## Table of band gap, mean nearest-neighbour distance and effective electron mass for crystals that contain fluorine

These are my LDA results from Quantum ESPRESSO for 7 crystals that contain fluorine, listing the band gap, mean nearest-neighbour distance and effective electron mass of each.

```
crystal           band gap (eV)  mean nearest-neighbour distance (Å)  electron mass (mₑ)
AlF3 (ReO3 type)          7.560                                1.786               0.559
BaF2 (fluorite)           6.665                                2.631               0.475
Ba2ClF3 (Pn-3m)           5.722                                2.790               0.480
Ba2Cl3F (Pn-3m)           5.275                                3.012               0.462
Ba4Cl5F3 (P-43m)          5.229                                2.930               0.455
InF3 (ReO3 type)          3.967                                2.039               0.411
CsBiF6 (R-3)              2.988                                2.124               0.961
```

For these entries the band gap and the effective electron mass look unrelated, at least without a clear trend one way or the other.